Crystals of space group Amm2 that contain oxygen: calculated band gap and volume per atom

Listed below are 8 crystals of space group Amm2 that contain oxygen together with their band gap and volume per atom. These values were obtained from vdW-DF calculations in SIESTA 5.4.2.

```
crystal	band gap (eV)	volume per atom (Å³)
CaHf2SnO6	3.4	14.7
WMoO5	0.0	13.8
SrHf2SnO6	3.5	14.8
TaWO5	0.0	14.1
IrWO5	0.0	13.7
ScTaPb2O6	2.9	14.7
Hf2SnPbO6	2.5	15.0
RuWO5	0.0	13.6
```

Separating the 4 crystals that contain tungsten from the rest gives mean band gaps of 0.0 eV and 3.1 eV, respectively. A tendency is apparent: where the band gap is larger, the volume per atom is usually larger as well. This does not hold for CaHf2SnO6 and Hf2SnPbO6. The band gap is 3.4 eV for CaHf2SnO6 and 2.5 eV for Hf2SnPbO6, whereas the volume per atom is 14.7 Å³ for CaHf2SnO6 and 15.0 Å³ for Hf2SnPbO6, so that the volume per atom of CaHf2SnO6 is smaller. The calculations say nothing about whether these crystals can be made, and some of them have so far existed only on paper.